Crystals that contain rubidium: minimum direct gap and volume per atom

Each row gives the calculated minimum direct gap and volume per atom of one of 9 crystals that contain rubidium (LAK, VASP).

```
crystal                    minimum direct gap (eV)  volume per atom (Å³)
RbBr (rock salt)                             4.808                  40.7
RbCl (rock salt)                             5.465                  35.3
RbBr (CsCl type)                             5.129                  34.9
RbS3Br (R3m)                                 2.052                  33.7
Rb2PdCl4 (P4/mmm)                            1.853                  32.2
Rb2PtC2 (P-3m1)                              1.286                  26.8
RbBrO3 (R3m)                                 4.325                  17.7
Rb2NiF6 (Fm-3m)                              2.699                  16.1
RbMgF3 (cubic perovskite)                    8.554                  13.3
```

The largest minimum direct gap belongs to RbMgF3 (8.554 eV), the smallest to Rb2PtC2 (1.286 eV). In this table, minimum direct gap and volume per atom show no clear relation.